Crystals that contain potassium: band gap, density and density of states near the Fermi level

Calculated values (PBEsol, Quantum ESPRESSO 7.5) of the band gap, density and density of states near the Fermi level are tabulated for 9 crystals that contain potassium. Calculations of this kind do not show whether all of these crystals can be made. Some of them exist only on paper.

```json
[
  {"crystal": "K2ZrWO6", "structure": "P4/mmm", "band gap (eV)": 0.0, "density (g/cm³)": 5.661, "DOS within 0.2 eV of the Fermi level (states/eV per atom)": 0.1},
  {"crystal": "KLaTiNbO6", "structure": "F-43m", "band gap (eV)": 0.0, "density (g/cm³)": 5.605, "DOS within 0.2 eV of the Fermi level (states/eV per atom)": 0.2},
  {"crystal": "KYCu2O4", "structure": "Amm2", "band gap (eV)": 0.0, "density (g/cm³)": 5.054, "DOS within 0.2 eV of the Fermi level (states/eV per atom)": 0.3},
  {"crystal": "KTiPI", "structure": "R3m", "band gap (eV)": 0.0, "density (g/cm³)": 3.939, "DOS within 0.2 eV of the Fermi level (states/eV per atom)": 0.6},
  {"crystal": "K2TaBr6", "structure": "Fm-3m", "band gap (eV)": 0.0, "density (g/cm³)": 4.452, "DOS within 0.2 eV of the Fermi level (states/eV per atom)": 0.9},
  {"crystal": "CsK3", "structure": "P4/mmm", "band gap (eV)": 0.0, "density (g/cm³)": 1.339, "DOS within 0.2 eV of the Fermi level (states/eV per atom)": 0.9},
  {"crystal": "CsK", "structure": "P4/mmm", "band gap (eV)": 0.0, "density (g/cm³)": 1.654, "DOS within 0.2 eV of the Fermi level (states/eV per atom)": 0.9},
  {"crystal": "KNaWCl6", "structure": "F-43m", "band gap (eV)": 0.0, "density (g/cm³)": 3.463, "DOS within 0.2 eV of the Fermi level (states/eV per atom)": 1.0},
  {"crystal": "K2LiF6", "structure": "P-62m", "band gap (eV)": 0.0, "density (g/cm³)": 2.636, "DOS within 0.2 eV of the Fermi level (states/eV per atom)": 1.8}
]
```

The density of K2ZrWO6, 5.661 g/cm³, is the highest density in the table. At the other end stands CsK3 with 1.339 g/cm³. Crystals with a higher density of states near the Fermi level mostly have a lower density. Against the tendency, the density of KNaWCl6 is higher than that of CsK3 (3.463 g/cm³ against 1.339 g/cm³), although KNaWCl6 has the higher density of states near the Fermi level (1.0 states/eV per atom against 0.9 states/eV per atom). A mean density of 5.440 g/cm³ is found for the 3 crystals that contain oxygen, against 2.914 g/cm³ for the rest.